Point defects in crystals that contain germanium: outward shift of the neighbours and maximum shift of a host atom

This memo reports outward shift of the neighbours and maximum shift of a host atom for 11 point defects in crystals that contain germanium. All values come from Tersoff calculations in LAMMPS.

<table>
<tr><th>crystal</th><th>crystal structure</th><th>defect</th><th>mean outward shift of neighbours (Å)</th><th>max. shift of a host atom (Å)</th></tr>
<tr><td>Si3Ge2</td><td>R-3m</td><td>Si vacancy (site 2 of 3), cell of 29 atoms</td><td>−0.589</td><td>2.434</td></tr>
<tr><td>Si5Ge2</td><td>R3m</td><td>Ge vacancy (site 4 of 4), cell of 41 atoms</td><td>−0.139</td><td>0.622</td></tr>
<tr><td>Ge</td><td>R-3</td><td>Ge vacancy (site 1 of 2), cell of 31 atoms</td><td>0.220</td><td>0.595</td></tr>
<tr><td>Si3Ge</td><td>Pmn2_1</td><td>Si vacancy (next to 1 Ge and 3 Si), cell of 31 atoms</td><td>0.224</td><td>0.254</td></tr>
<tr><td>Si4Ge</td><td>Cm</td><td>Ge vacancy (site 2 of 2), cell of 29 atoms</td><td>0.185</td><td>0.230</td></tr>
<tr><td>Si5Ge7</td><td>Cm</td><td>Ge vacancy (site 7 of 7), cell of 35 atoms</td><td>0.183</td><td>0.221</td></tr>
<tr><td>SiGe5</td><td>P-3m1</td><td>Si vacancy, cell of 35 atoms</td><td>0.175</td><td>0.189</td></tr>
<tr><td>Si2Ge3</td><td>R3m</td><td>Si vacancy (site 2 of 4), cell of 29 atoms</td><td>0.165</td><td>0.166</td></tr>
<tr><td>SiGe</td><td>P-3m1</td><td>Ge vacancy (next to 4 Ge), −1.2% biaxial strain in the (0001) plane, cell of 31 atoms</td><td>0.043</td><td>0.118</td></tr>
<tr><td>Si5Ge9</td><td>R3m</td><td>Si-on-Ge antisite (site 7 of 9), cell of 42 atoms</td><td>−0.035</td><td>0.038</td></tr>
<tr><td>SiGe3</td><td>C2/m</td><td>Si-on-Ge antisite (site 2 of 2), +0.8% biaxial strain in the (100) plane, cell of 32 atoms</td><td>−0.032</td><td>0.034</td></tr>
</table>

Across the table, the maximum shift of a host atom and the outward shift of the neighbours vary without a clear connection. The Si vacancy in Si3Ge2 has the largest maximum shift of a host atom in the table, at 2.434 Å, and the Si-on-Ge antisite in SiGe3 the smallest, at 0.034 Å.